The following table gives band gap, electron affinity and ionisation energy for each of 12 films that contain silicon, as calculated at the HSE06@PBE level in GPAW. The geometries were taken from an earlier relaxation with PBEsol.

| crystal | crystal structure | film | band gap (eV) | electron affinity (eV) | ionisation energy (eV) |
|---|---|---|---|---|---|
| HfSiC2(11-20) | P6_3mc | 6.7 Å | 1.82 | 2.4 | 4.22 |
| Mg2Si(111) | antifluorite | 7.3 Å | 1.20 | 2.5 | 3.67 |
| Si2N2O(110) | – | 9 Å, N at the surface | 5.16 | 2.5 | 7.69 |
| SiGe(11-20) | P3m1 | 5.9 Å, H-capped | 2.14 | 3.0 | 5.10 |
| SiO2(100) | rutile | 18.9 Å | 6.67 | 3.2 | 9.92 |
| Si3N4(0001) | P6_3/m | 7.3 Å | 3.35 | 3.3 | 6.68 |
| Si2Sn(010) | Imm2 | 6.1 Å, H-capped | 1.71 | 3.4 | 5.14 |
| Si6P2N4O3(010) | – | 8 Å, P at the surface | 2.40 | 3.5 | 5.94 |
| Si6As2N4O3(010) | – | 8 Å, As at the surface | 1.68 | 3.7 | 5.35 |
| Al2SiGeO7(010) | Cm | 7.8 Å | 4.74 | 4.0 | 8.77 |
| Si4Cl(111) | – | 13 Å, H-capped, Cl at the surface | 1.50 | 4.5 | 6.04 |
| SnSiO4(110) | C222_1 | 15.3 Å | 4.34 | 5.3 | 9.65 |

Of all entries, Mg2Si(111) shows the smallest band gap, 1.20 eV, and SiO2(100) the largest, 6.67 eV. There is a general tendency for the band gap to be larger in crystals whose ionisation energy is higher. An exception is found in Si4Cl(111) and SiGe(11-20). The ionisation energy is 6.04 eV for Si4Cl(111) and 5.10 eV for SiGe(11-20), so Si4Cl(111) has the higher ionisation energy, while its band gap, 1.50 eV, is smaller than that of SiGe(11-20), 2.14 eV. The mean band gap is 1.95 eV for the crystals outside the group of 6 that contain oxygen, and 4.17 eV within that group.